**Debye temperatures in crystals of four elements**

I ran SevenNet-l3i5 calculations in SevenNet 0.13.0 on 10 crystals of four elements to get their Debye temperatures. The table gives the results. The mean atomic mass is determined by the formula and is not a computed result.

| crystal | structure | elastic Debye temperature (K) | mean atomic mass (u) |
|---|---|---|---|
| ZnCdHgTe3 | Imm2 | 155.46 | 127 |
| Sr4InAuN2 | Amm2 | 208.08 | 86 |
| CsLuSeS | P2/m | 210.72 | 105 |
| Al3GaSb2As2 | Pmm2 | 262.13 | 68 |
| TiV3Pd4Si4 | Pm | 378.67 | 62 |
| Ga2InBiO6 | R3 | 382.43 | 56 |
| W2MoSi4Ge2 | Imm2 | 436.78 | 80 |
| AlGa3Cu4O8 | P-3m1 | 477.56 | 39 |
| La3Al2GaO9 | P-3m1 | 588.66 | 46 |
| Zr2NbSiO8 | Cmmm | 630.03 | 36 |

As a rule, a higher mean atomic mass goes with a lower Debye temperature in this table. Compare W2MoSi4Ge2 with TiV3Pd4Si4: the first has the higher mean atomic mass (80 u against 62 u) and still the higher Debye temperature (436.78 K against 378.67 K).